Calculated values (PBE, CP2K) of the minimum direct gaps are listed for 8 crystals of space group P4/mmm. Structures: relaxed with r2SCAN before these calculations. Unlike the other columns, the mean atomic mass is not a result of the calculations but of the formula. It remains open from these calculations whether all of these crystals can be made. Some of them are known only on paper.

```
crystal      mean atomic mass (u)  minimum direct gap (eV)
Zr3HfO8                     48.35                      3.5
BaSn2PbO6                   67.79                      1.6
HfSnPb2O6                   80.76                      2.4
TiSnPb2O6                   67.70                      1.7
KLaHf2O6                    63.10                      3.7
ZrSnPb2O6                   72.03                      2.3
Ba4Hf5PbO15                 75.56                      3.7
Ba2Sn3PbO9                  65.47                      1.5
```

No clear link between mean atomic mass and minimum direct gap is visible here. Average minimum direct gap of the 5 crystals that contain tin: 1.9 eV. Of the others: 3.6 eV. The minimum direct gap rises step by step along TiSnPb2O6 1.7 eV, ZrSnPb2O6 2.3 eV, HfSnPb2O6 2.4 eV, where one element is replaced by the next in its group.